### The density of states near the Fermi level, lattice parameter a and density of crystals of space group Pmm2 that contain ruthenium

Here are 7 crystals of space group Pmm2 that contain ruthenium with their density of states near the Fermi level, lattice parameter a and density. None of these numbers were measured. They come from LDA calculations run in SIESTA. The mean atomic mass is simply worked out from the chemical formula, not from the calculations.

| crystal | mean atomic mass (u) | DOS within 0.2 eV of the Fermi level (states/eV per atom) | a (Å) | density (g/cm³) |
|---|---|---|---|---|
| Ba2TiRuO6 | 52 | 0.38 | 3.93 | 7.0 |
| NiRu3 | 90 | 0.98 | 2.66 | 12.0 |
| CoRu3 | 91 | 1.04 | 2.64 | 12.1 |
| CuRu3 | 92 | 1.16 | 2.67 | 11.9 |
| RhRu3 | 102 | 0.85 | 2.68 | 12.8 |
| IrRu3 | 124 | 0.77 | 2.69 | 15.5 |
| Ru5Re3 | 133 | 0.74 | 2.71 | 16.2 |

The lattice parameter a and the density of states near the Fermi level tend to move in opposite directions. Where the lattice parameter a is larger, the density of states near the Fermi level is usually lower. The tendency does not hold for CuRu3 and NiRu3. With 2.67 Å against 2.66 Å, CuRu3 has the larger lattice parameter a, but with 1.16 states/eV per atom against 0.98 states/eV per atom, its density of states near the Fermi level is higher.

The series CoRu3 2.64 Å, RhRu3 2.68 Å, IrRu3 2.69 Å swaps one element for the next one down its group. The lattice parameter a increases at each step. Compare CuRu3 and Ru5Re3. Their lattice parameter a barely differs: 2.67 Å against 2.71 Å. Their density of states near the Fermi level does: 1.16 states/eV per atom against 0.74 states/eV per atom. The lattice parameter a ranges from 2.64 Å for CoRu3 up to 3.93 Å for Ba2TiRuO6.

Volumes from LDA tend to be a little too small. As a result, the densities come out slightly high.